The table lists 9 crystals of four elements with their effective electron mass and shear modulus. All values were calculated with SG4 in VASP 6.6.1.

```
crystal,structure,electron mass (mₑ),shear modulus (GPa)
Ga3CuP2Se2,P-4m2,0.08,38.1
InCu2BSe4,I-4,0.08,29.5
Ga3CuP2S2,P-4m2,0.13,42.2
Al4GaSb2As3,I-4m2,0.14,33.7
Al4GaAs3N2,I-4m2,0.16,49.4
Ba2HfSe2S2,I4/mmm,0.23,30.4
Mg2AlGa3O8,R-3m,0.30,81.8
Ga2TeSeS,Cc,0.35,18.1
Mg2Al3GaO8,R-3m,0.35,93.0
```

The 3 crystals that contain copper have a mean effective electron mass of 0.10 mₑ. The other crystals have a mean of 0.26 mₑ. The effective electron mass and the shear modulus show no clear relation in this table.